Crystals of space group R3m that contain phosphorus compared by density and mean nearest-neighbour distance

Calculations with PBEsol in VASP 6.6.1 give the density and mean nearest-neighbour distance shown here. The set holds 14 crystals of space group R3m that contain phosphorus. The formula fixes the mean atomic mass. It is not an output of the calculations.

```
crystal     density (g/cm³)  mean atomic mass (u)  mean nearest-neighbour distance (Å)
CdPbSbP               6.224                   118                                 2.64
AlIn6Sb4P3            5.161                    93                                 2.63
InTlPN                7.242                    91                                 2.32
In8As5P3              5.296                    87                                 2.59
Ga2Sb2As3P            5.050                    80                                 2.52
AlIn4As3P2            4.943                    77                                 2.53
Ga5Sb2As2P            5.249                    77                                 2.46
AlTlPN                6.691                    69                                 2.18
In2PN                 5.657                    69                                 2.27
GaB3SbP3              4.380                    40                                 2.08
Li3AgPCl              2.756                    33                                 2.36
Al5AsP2N2             3.016                    30                                 2.12
GaB4P2N3              3.875                    22                                 1.67
B7P3N4                3.241                    16                                 1.65
```

In most cases, the mean nearest-neighbour distance is larger when the mean atomic mass is higher. This is a tendency, not a law. Not every crystal fits. InTlPN has a higher mean atomic mass than AlIn4As3P2 (91 u against 77 u), but a smaller mean nearest-neighbour distance (2.32 Å against 2.53 Å). CdPbSbP has the largest mean nearest-neighbour distance in the table, at 2.64 Å. B7P3N4 has the smallest mean nearest-neighbour distance, at 1.65 Å.